**Tabulated elastic constant C11 and elastic constant C33 of crystals of three elements**

Listed below are 17 crystals of three elements together with their elastic constant C11 and elastic constant C33, as calculated with PBEsol using VASP.

| crystal | structure | C11 (GPa) | C33 (GPa) |
|---|---|---|---|
| YSc2N3 | P-3m1 | 386 | 399.8 |
| MgFeO2 | P4/mmm | 368 | 217.6 |
| MgGeO3 | R-3 | 357 | 291.7 |
| Mg3Al2O6 | R3m | 241 | 283.4 |
| Pt2NCl | P-4m2 | 198 | 261.0 |
| Be2SeS | I-42d | 144 | 144.5 |
| Ga4In3P7 | R3m | 134 | 153.1 |
| LaAlGe | I4_1md | 115 | 170.9 |
| Ca4Bi2O | I4/mmm | 101 | 87.0 |
| KNbS3 | R3m | 98 | 78.4 |
| GaCuSe2 | I-42d | 96 | 95.6 |
| LiIO3 | P6_3 | 96 | 59.2 |
| GaTlAs2 | P4/mmm | 95 | 70.3 |
| Mg2SeS | R3m | 81 | 87.0 |
| Mg3TeS2 | P31m | 71 | 67.1 |
| Rb2GeF6 | P-3m1 | 55 | 38.8 |
| CsZnBi | P4/nmm | 36 | 19.6 |

With 386 GPa, the elastic constant C11 of YSc2N3 is the highest in the table. That of CsZnBi, 36 GPa, is the lowest. For most pairs of crystals, the one with the higher elastic constant C11 also has the higher elastic constant C33. The comparison of LiIO3 with Mg2SeS departs from the trend: the elastic constant C11 is 96 GPa for LiIO3 and 81 GPa for Mg2SeS, but the elastic constant C33 is 59.2 GPa and 87.0 GPa, so LiIO3 has the lower value. A mean elastic constant C11 of 233 GPa is found for the 5 crystals that contain oxygen, compared with 126 GPa for the rest.